Crystals of space group I-4: longitudinal speed of sound, lattice parameter c and Poisson's ratio

Calculated longitudinal speed of sound, lattice parameter c and Poisson's ratio (method LDA, code GPAW 26.7.0) are tabulated for 11 crystals of space group I-4.

\begin{tabular}{lrrr}
\hline
crystal & longitudinal speed of sound (km/s) & c (Å) & Poisson's ratio \\
\hline
BaW2PbO8 & 3.8 & 11.9450 & 0.354 \\
Al2CuAgS4 & 5.8 & 10.4639 & 0.351 \\
LiIn2AgTe4 & 3.1 & 12.5026 & 0.342 \\
Li2GaInTe4 & 3.1 & 12.0650 & 0.326 \\
ZrHfGe2O8 & 7.1 & 10.3862 & 0.325 \\
Li2AlGaTe4 & 3.3 & 11.6644 & 0.322 \\
Mg2SiPbP4 & 5.3 & 10.9611 & 0.317 \\
AlInCdSe4 & 3.5 & 11.2078 & 0.275 \\
HgAl2Se4 & 3.6 & 10.6929 & 0.275 \\
Al2CdSe4 & 3.9 & 10.6705 & 0.273 \\
ZnAl2Se4 & 4.3 & 10.7350 & 0.254 \\
\hline
\end{tabular}

A higher longitudinal speed of sound mostly goes with a smaller lattice parameter c. The trend does not hold for BaW2PbO8 compared with AlInCdSe4. With a longitudinal speed of sound of 3.8 km/s against 3.5 km/s, BaW2PbO8 still has the larger lattice parameter c, 11.9450 Å against 11.2078 Å. A further exception: Mg2SiPbP4 has the higher longitudinal speed of sound (5.3 km/s against 3.6 km/s for HgAl2Se4), yet its lattice parameter c is larger (10.9611 Å against 10.6929 Å). Of the entries, 3 contain lithium. Their mean longitudinal speed of sound is 3.2 km/s, compared with 4.7 km/s for the remainder. Some of the crystals exist only on paper. The calculations do not settle which can be made.